# Computed mean nearest-neighbour distance and density for a set of crystals of four elements

Below are 10 crystals of four elements with their mean nearest-neighbour distance and density. Every value comes from a rev-vdW-DF2 calculation in CP2K.

| crystal | structure | mean nearest-neighbour distance (Å) | density (g/cm³) |
|---|---|---|---|
| TiTaWN3 | Pm | 2.1566 | 12.4 |
| Ag2PbAsI | P3m1 | 2.7924 | 7.2 |
| Cd3Pb3Se4S2 | P4mm | 2.8235 | 7.1 |
| TiWTe2S2 | P3m1 | 2.5513 | 6.8 |
| YSc2In2N5 | C2/m | 2.2820 | 6.2 |
| Cd2HgTe2Se | Imm2 | 2.7875 | 6.1 |
| NbMoSe2S2 | R3m | 2.4964 | 5.7 |
| Cd3TeSeS | Imm2 | 2.6626 | 5.3 |
| Tl2SnAs2S6 | P-3 | 2.4923 | 5.0 |
| GaInAsP | Pmm2 | 2.4875 | 4.8 |

- The mean nearest-neighbour distance ranges from 2.1566 Å for TiTaWN3 to 2.8235 Å for Cd3Pb3Se4S2.
- In this table, the density and the mean nearest-neighbour distance show no clear relation.
- With almost equal densities (6.2 g/cm³ and 6.1 g/cm³), YSc2In2N5 and Cd2HgTe2Se still differ clearly in mean nearest-neighbour distance, at 2.2820 Å and 2.7875 Å.